Crystals of space group R3m that contain carbon: lattice parameter a and band gap

In VASP 6.6.1, with optB86b-vdW, the lattice parameter a and band gap were calculated for 6 crystals of space group R3m that contain carbon, and the table reports the results. Unlike the other columns, the mean atomic mass comes from the formula rather than from the calculations.

| crystal | a (Å) | band gap (eV) | mean atomic mass (u) |
|---|---|---|---|
| NaSeCN | 4.15 | 2.9 | 32 |
| GePb2C | 4.10 | 0.0 | 125 |
| NaCSN | 4.00 | 3.6 | 20 |
| NaCNO | 3.56 | 4.5 | 16 |
| Al2CS | 3.45 | 0.9 | 25 |
| Si2GeC | 3.40 | 0.0 | 35 |

Between the band gap and the lattice parameter a, no clear relation can be seen in these results. The lattice parameter a ranges from 3.40 Å for Si2GeC to 4.15 Å for NaSeCN.